Volume per atom, maximum zone-centre phonon frequency without LO shift and minimum optical phonon frequency across a set of crystals of space group P4/mmm

We calculated the volume per atom, maximum zone-centre phonon frequency without LO shift and minimum optical phonon frequency of 15 crystals of space group P4/mmm with PBEsol, running the calculations in VASP 6.6.1. The table gathers the results.

| crystal | volume per atom (Å³) | max. phonon at Γ, no LO shift (cm⁻¹) | min. optical phonon at Γ (cm⁻¹) |
|---|---|---|---|
| PdRh | 14.00 | 233.4 | 178.83 |
| Ti2AlRu | 14.79 | 320.7 | 173.90 |
| TiAlRu2 | 13.66 | 366.9 | 159.07 |
| NaAs | 19.75 | 220.3 | 138.28 |
| TiNbRu6 | 14.02 | 236.6 | 118.79 |
| Ta2CN | 10.73 | 582.0 | 113.97 |
| Cu7Ir | 11.76 | 253.5 | 110.93 |
| Al4CuRu | 16.37 | 397.1 | 110.74 |
| TiNb3 | 17.16 | 237.8 | 101.00 |
| CdSiSb2 | 22.69 | 137.6 | 46.68 |
| Cd7Si | 20.54 | 144.8 | 28.37 |
| BaNaZr2O6 | 14.42 | 748.0 | -50.32 |
| SrSn2PbO6 | 13.48 | 736.5 | -90.44 |
| SrNb2O6 | 13.61 | 854.4 | -115.10 |
| Sc2InBN4 | 11.14 | 1080.8 | -565.41 |

Scanning the volume per atom column, you will find the largest value for CdSiSb2, at 22.69 Å³, and the smallest for Ta2CN, at 10.73 Å³. In this table, maximum zone-centre phonon frequency without LO shift and volume per atom tend to pull against each other, with a higher maximum zone-centre phonon frequency without LO shift in most cases pairing with a smaller volume per atom. BaNaZr2O6 and Cu7Ir run against this tendency. BaNaZr2O6 has the higher maximum zone-centre phonon frequency without LO shift of the two (748.0 cm⁻¹ and 253.5 cm⁻¹), while its volume per atom is larger (14.42 Å³ and 11.76 Å³). Al4CuRu and PdRh break the trend as well: Al4CuRu has the higher maximum zone-centre phonon frequency without LO shift (397.1 cm⁻¹ against 233.4 cm⁻¹), yet its volume per atom of 16.37 Å³ is larger than the 14.00 Å³ of PdRh. In the table of phonon frequencies, a negative value stands for an imaginary frequency. An imaginary frequency means that the structure is not stable in this form.